**Calculated distance to the site's neighbours and change in volume per atom of carbon-doped crystals**

The distance to the site's neighbours and change in volume per atom of 14 carbon-doped crystals are given below. These values come from calculations with PBE in VASP 6.6.1.

```json
[
  {"crystal": "Si2GeN4", "crystal structure": "Cc", "defect": "C-doped, cell of 28 atoms", "mean distance to neighbours (Å)": 1.862, "change in volume (%)": 1.18},
  {"crystal": "Ge3N4", "crystal structure": "P6_3/m", "defect": "C-doped, cell of 28 atoms", "mean distance to neighbours (Å)": 1.905, "change in volume (%)": 1.10},
  {"crystal": "Y3Sc2AlN6", "crystal structure": "P2/m", "defect": "C-doped, cell of 24 atoms", "mean distance to neighbours (Å)": 2.390, "change in volume (%)": 0.88},
  {"crystal": "AlGa2N3", "crystal structure": "Cm", "defect": "C-doped, cell of 36 atoms", "mean distance to neighbours (Å)": 1.970, "change in volume (%)": 0.77},
  {"crystal": "SrAgN", "crystal structure": "P4_2/mmc", "defect": "C-doped, cell of 24 atoms", "mean distance to neighbours (Å)": 2.010, "change in volume (%)": 0.68},
  {"crystal": "YSc2N3", "crystal structure": "P-3m1", "defect": "C-doped, cell of 36 atoms", "mean distance to neighbours (Å)": 2.319, "change in volume (%)": 0.64},
  {"crystal": "ScN", "crystal structure": "I4/mmm", "defect": "C-doped, −3% biaxial strain in the (001) plane, cell of 32 atoms", "mean distance to neighbours (Å)": 2.242, "change in volume (%)": 0.56},
  {"crystal": "ScZr3N4", "crystal structure": "Pm-3m", "defect": "C-doped, cell of 32 atoms", "mean distance to neighbours (Å)": 2.278, "change in volume (%)": 0.54},
  {"crystal": "InN", "crystal structure": "zinc blende", "defect": "C-doped, cell of 32 atoms", "mean distance to neighbours (Å)": 2.189, "change in volume (%)": 0.48},
  {"crystal": "Al2GaIn3N6", "crystal structure": "P3m1", "defect": "C-doped, cell of 36 atoms", "mean distance to neighbours (Å)": 2.077, "change in volume (%)": 0.42},
  {"crystal": "TiHgN2", "crystal structure": "P3m1", "defect": "C-doped, cell of 36 atoms", "mean distance to neighbours (Å)": 2.101, "change in volume (%)": 0.22},
  {"crystal": "WMoN2", "crystal structure": "P3m1", "defect": "C-doped, cell of 32 atoms", "mean distance to neighbours (Å)": 2.167, "change in volume (%)": 0.11},
  {"crystal": "Si13Ge3", "crystal structure": "R3m", "defect": "C-doped, cell of 32 atoms", "mean distance to neighbours (Å)": 2.071, "change in volume (%)": -3.86},
  {"crystal": "Ga3As2P", "crystal structure": "P3m1", "defect": "C-doped, cell of 24 atoms", "mean distance to neighbours (Å)": 2.074, "change in volume (%)": -4.03}
]
```

We look for a trend between the change in volume per atom and the distance to the site's neighbours. This table shows none. The largest distance to the site's neighbours in the table belongs to C-doped Y3Sc2AlN6, at 2.390 Å. The smallest belongs to C-doped Si2GeN4, at 1.862 Å. The mean distance to the site's neighbours depends on the group. It is 2.307 Å for the 4 crystals that contain scandium. It is 2.043 Å for those that do not.